**Crystals that contain nitrogen: Young's modulus and volume per atom**

The table lists the Young's modulus and volume per atom of 12 crystals that contain nitrogen, calculated with r2SCAN in the unnamed code. Mean atomic masses are obtained from the formulas, independently of any calculation.

```
crystal    structure  Young's modulus (GPa)  volume per atom (Å³)  mean atomic mass (u)
ZnWN2       P6_3/mmc                 330.75                 9.828                  69.3
TiTaCN        P4/mmm                 508.50                10.346                  63.7
Ta3Mo3C5N         P2                 513.27                10.804                  75.4
ZrHfNb2N4      P-6m2                 425.02                11.202                  63.9
Zr2HfTiN4      I-4m2                 415.60                11.383                  58.1
YScAlN3         C2/c                 270.77                11.610                  33.8
W2N            P-31m                 347.89                12.256                 127.2
Li5MoAs2N     P4/mmm                 127.62                13.511                  32.7
W2P3N             Cm                 253.95                14.551                  79.1
MgSn3C4N8       R-3m                  65.94                14.707                  33.8
AlGaPN          P3m1                 148.93                15.498                  35.4
Ca6AuSiN2      Fm-3m                  96.76                22.083                  49.4
```

The highest Young's modulus belongs to Ta3Mo3C5N (513.27 GPa), the lowest Young's modulus to MgSn3C4N8 (65.94 GPa). In most cases, a crystal whose Young's modulus is higher has a smaller volume per atom. An exception: ZrHfNb2N4, with a higher Young's modulus than ZnWN2 (425.02 GPa against 330.75 GPa), has a volume per atom of 11.202 Å³, which is larger than the 9.828 Å³ of ZnWN2.